Values of gap between filled and empty levels, defect formation energy, outward shift of the neighbours and maximum shift of a host atom are given for 15 point defects in crystals that contain hydrogen. All were obtained from r2SCAN calculations performed with VASP 6.6.1.

```
crystal,crystal structure,defect,gap between filled and empty levels (eV),defect formation energy (eV),mean outward shift of neighbours (Å),max. shift of a host atom (Å)
LiHO,–,"Li vacancy, sheet, cell of 23 atoms",0.00,5.5,0.18,0.2
SrAlGeH,P3m1,"Sr vacancy, cell of 35 atoms",0.00,4.8,0.01,0.1
SrHBr,P4/nmm,"Br vacancy, cell of 23 atoms",0.61,4.4,0.00,0.1
CaH2,Pnma,"Ca vacancy, cell of 23 atoms",2.85,4.1,0.42,2.8
NaHO,Pbcm,"O vacancy, cell of 23 atoms",4.69,4.0,-1.04,1.0
KPH2SO3,Cm,"O vacancy (next to 1 H), cell of 31 atoms",5.30,3.6,-0.97,1.0
CaMg3H8,Immm,"Mg vacancy (site 2 of 2), cell of 23 atoms",2.31,3.4,-0.12,0.8
CsKHCl,P4mm,"Cs vacancy, cell of 31 atoms",0.00,3.2,0.20,0.3
LiHS,Pmc2_1,"S vacancy (site 1 of 2), cell of 23 atoms",4.35,2.6,-1.45,1.5
KH2N,P2_1/m,"H vacancy, cell of 31 atoms",1.43,2.2,0.13,0.8
MnH4Cl2O2,C2/m,"H vacancy, cell of 35 atoms",0.74,1.7,0.11,0.4
Li2PtH4,I4/mmm,"H vacancy, cell of 27 atoms",0.63,1.5,-0.01,0.1
Mg2FeH6,Fm-3m,"H vacancy, cell of 35 atoms",1.05,1.4,0.00,0.1
KCuH3,I4/mcm,"Cu vacancy, cell of 29 atoms",0.00,0.6,0.61,1.0
CsRbH2,P4/mmm,"Rb-on-Cs antisite, cell of 32 atoms",2.85,0.1,-0.06,0.1
```

Crystals with a larger outward shift of the neighbours generally have a smaller gap between filled and empty levels. The Ca vacancy in CaH2 and the Br vacancy in SrHBr are one exception. The Ca vacancy in CaH2 has the larger outward shift of the neighbours of the two, 0.42 Å compared with 0.00 Å, while its gap between filled and empty levels, 2.85 eV, is larger than that of the Br vacancy in SrHBr, 0.61 eV. Energies are for neutral defects. Atoms removed from or added to the crystal are taken from or returned to the pure elements.